Listed here are 7 crystals of two elements together with their band gaps, as calculated in GPAW at the PBEsol+D3(BJ) level. These calculations start from structures that had already been relaxed with r2SCAN. The mean atomic mass is not a calculated result but follows directly from the formula.

```
crystal               band gap (eV)  mean atomic mass (u)
NaO (P-62m)                     1.8                 19.49
GeN2 (Pa-3)                     2.4                 33.55
GaP (R-3m)                      0.7                 50.35
Sr2As (I4/mmm)                  0.0                 83.39
Al2Au (antifluorite)            0.0                 83.64
In2Se3 (P6_1)                   1.0                 93.31
AuSn4 (Ccce)                    0.0                134.36
```

Where the band gap is larger, the mean atomic mass is usually lower, although the relation is not strict. In2Se3 does not follow this pattern: its band gap is larger than that of Sr2As (1.0 eV against 0.0 eV), yet its mean atomic mass is higher (93.31 u against 83.39 u).